A table of computed band gaps for crystals that contain mercury

Computed values of the band gaps are given for 10 crystals that contain mercury. We used AM05 within Elk. Structural relaxation preceded these calculations and used r2SCAN. The calculations do not produce the mean atomic mass. We obtain it from the formula of each crystal.

| crystal | structure | mean atomic mass (u) | band gap (eV) |
|---|---|---|---|
| MgHgS2 | R3m | 72 | 0.771 |
| Mg2Hg2SeS3 | P3m1 | 78 | 0.562 |
| Be2Hg2SeS3 | P3m1 | 74 | 0.462 |
| MgHgTe2 | R3m | 120 | 0.261 |
| Zn2Hg2SeS3 | P3m1 | 88 | 0.220 |
| ZnHgSe2 | P3m1 | 106 | 0.000 |
| CdHgSn2Se2 | Pccm | 118 | 0.000 |
| HgPtSi | half-Heusler | 141 | 0.000 |
| CdHgSeS | Pmm2 | 106 | 0.000 |
| HgSnSe | Cmme | 133 | 0.000 |

For the 3 crystals that contain magnesium, the band gap averages 0.531 eV. For the others, it averages 0.097 eV. Crystals with a higher mean atomic mass tend to have a smaller band gap. The trend is not strict. MgHgTe2 and ZnHgSe2 form an exception. MgHgTe2 leads in mean atomic mass, with 120 u against 106 u. Its band gap is larger nonetheless, with 0.261 eV against 0.000 eV. The results say nothing about whether all of these crystals can be made. Several may exist only on paper.